Table of mean nearest-neighbour distance, formation energy and density for crystals that contain tin

I have now computed mean nearest-neighbour distance, formation energy and density for 12 crystals that contain tin with PBE, running GPAW 26.7.0, and the results are collected in the following table. The mean atomic mass column is taken from the formulas and not from any of the runs. I expect the volumes to be slightly too large, as is usual for PBE, and the densities correspondingly slightly too low. Calculations of this kind do not show whether all of these crystals can be made, and some of them exist only on paper.

| crystal | structure | mean nearest-neighbour distance (Å) | formation energy (eV/atom) | density (g/cm³) | mean atomic mass (u) |
|---|---|---|---|---|---|
| Si10GeSn | Cm | 2.3827 | 0.055 | 2.99 | 39.35 |
| Si8GeSnC2 | Cm | 2.1402 | 0.332 | 3.41 | 36.67 |
| Si2Ge3Sn | Cm | 2.4625 | 0.068 | 4.44 | 65.46 |
| Si3Ge2SnN8 | C2 | 1.7868 | -0.321 | 4.82 | 32.88 |
| Ge3SnTe3Se | Cm | 2.8195 | -0.161 | 5.89 | 99.80 |
| Ge2SnTe3 | I4/mmm | 2.9810 | -0.125 | 6.17 | 107.80 |
| Ge3SnPb2 | I-4m2 | 2.7410 | 0.168 | 6.48 | 125.17 |
| AgSn2 | fluorite | 2.9444 | 0.039 | 7.29 | 115.10 |
| BaTiSnPbO6 | P4/nmm | 2.1683 | -2.209 | 7.47 | 60.71 |
| CoNiSn4 | P4/nmm | 2.6874 | -0.123 | 8.10 | 98.74 |
| NiAg2Sn | Pm | 2.6679 | 0.031 | 9.35 | 98.29 |
| In3Pt3Sn2 | Pmm2 | 2.7906 | -0.235 | 10.41 | 145.89 |

I find the largest mean nearest-neighbour distance for Ge2SnTe3, at 2.9810 Å, and the smallest mean nearest-neighbour distance for Si3Ge2SnN8, at 1.7868 Å. On the whole, a larger mean nearest-neighbour distance is mostly found in the crystals whose mean atomic mass is higher. The trend fails for In3Pt3Sn2 and Ge2SnTe3. In3Pt3Sn2 leads in mean atomic mass, 145.89 u to 107.80 u, and yet its mean nearest-neighbour distance of 2.7906 Å is smaller than the 2.9810 Å of Ge2SnTe3.